We consider 10 crystals of space group P6_3/mmc that contain carbon. Their density and lattice parameter a were calculated with ABINIT at the PBE level and are listed below. The mean atomic mass is not a result of the calculations. It follows directly from the chemical formula.

```
crystal,mean atomic mass (u),density (g/cm³),a (Å)
C,12.01,3.5,2.510
V4AlC3,33.35,5.3,2.919
AlW4C3,99.80,13.7,3.063
Ta4AlC3,98.35,12.6,3.137
Nb4AlC3,54.33,6.9,3.149
Zr4AlC3,53.49,5.8,3.344
Al5C3N,20.55,3.0,3.348
TiC,29.94,4.1,3.614
TaC,96.48,12.1,3.720
HfC,95.25,10.6,3.854
```

Knowing the mean atomic mass of a crystal in this table does not allow a reliable estimate of its lattice parameter a. The lattice parameter a is largest for HfC, at 3.854 Å, and smallest for C, at 2.510 Å.